## Table of shear modulus and elastic constant C11 for crystals of space group R-3m

This table holds calculated shear modulus and elastic constant C11 for 8 crystals of space group R-3m. The method is PBEsol, and the program is the unnamed code.

```
crystal	shear modulus (GPa)	C11 (GPa)
SnPb6Te7	27.84	80.90
SnPb6Se7	30.57	92.57
SnPb6S7	33.15	101.73
SnN3	50.96	192.07
Zr3Mo2	50.13	204.32
Ta2Al3Cu	128.59	333.74
Cu5Pt3	71.35	333.97
Ti3Co4Pt	67.14	345.81
```

- Crystals with a higher elastic constant C11 mostly have a higher shear modulus too.
- Ta2Al3Cu and Ti3Co4Pt are one counterexample. The elastic constant C11 of Ti3Co4Pt (345.81 GPa) is higher than that of Ta2Al3Cu (333.74 GPa), but the shear modulus of Ti3Co4Pt (67.14 GPa) is lower than that of Ta2Al3Cu (128.59 GPa).
- The elastic constant C11 falls steadily down the group: SnPb6S7 101.73 GPa, SnPb6Se7 92.57 GPa, SnPb6Te7 80.90 GPa.